Here 6 films with (100) faces that contain ruthenium are set side by side by their work function, density of states near the Fermi level and mean nearest-neighbour distance. Every value was computed with LDA using VASP 6.6.1.

```
crystal          crystal structure                    film  work function (eV)  DOS within 0.2 eV of the Fermi level (states/eV per atom)  mean nearest-neighbour distance (Å)
Ru5Si3(100)                   Pbam                   7.8 Å                4.74                                                        0.9                               2.3928
Pt2IrRuSi4(100)                  –  7 Å, Ru at the surface                5.03                                                        0.5                               2.3310
NiCuRu2(100)                     –  8 Å, Cu at the surface                5.10                                                        1.1                               2.4988
NiRu(100)                        –  8 Å, Ni at the surface                5.36                                                        1.4                               2.5037
CoNiRu2(100)                     –  8 Å, Co at the surface                5.41                                                        1.5                               2.4950
NiRhRu2(100)                     –  8 Å, Rh at the surface                5.63                                                        1.4                               2.5185
```

In most cases, the crystals with the larger work function are also the ones with the higher density of states near the Fermi level. The comparison between Pt2IrRuSi4(100) and Ru5Si3(100) breaks the pattern. The work function is 5.03 eV for Pt2IrRuSi4(100) and 4.74 eV for Ru5Si3(100), but the density of states near the Fermi level of Pt2IrRuSi4(100), 0.5 states/eV per atom, is lower than the 0.9 states/eV per atom found for Ru5Si3(100). At one end of the range stands CoNiRu2(100), whose density of states near the Fermi level of 1.5 states/eV per atom is the highest here. At the other end is Pt2IrRuSi4(100), with 0.5 states/eV per atom.